## Summary of band gaps for crystals of space group Cm

For 8 crystals of space group Cm, the band gaps were calculated with LDA in VASP 6.6.1. The results are given in the following table. All crystal structures had been relaxed with PBEsol before the present calculations were made. It should be kept in mind that the mean atomic mass follows from the composition and was not calculated.

| crystal | band gap (eV) | mean atomic mass (u) |
|---|---|---|
| NiPtRu2 | 0.00 | 114 |
| Zn3HgTe4 | 0.51 | 113 |
| Ge2SnTe2Se | 0.17 | 100 |
| Ta2W3Si5Ge5 | 0.00 | 94 |
| Zr2TaCo3 | 0.00 | 90 |
| Zn3HgSe4 | 0.36 | 89 |
| SiGeSn2 | 0.00 | 85 |
| Zn3HgS4 | 1.04 | 66 |

- Where only one element changes, moving down a group of the periodic table, the band gap does not change in one direction throughout: Zn3HgS4 1.04 eV, Zn3HgSe4 0.36 eV, Zn3HgTe4 0.51 eV.
- The band gap and the mean atomic mass of these crystals do not appear to be related in any clear way.
- Averaged over the 3 crystals that contain zinc, the band gap is 0.64 eV. For the others, the average is 0.03 eV.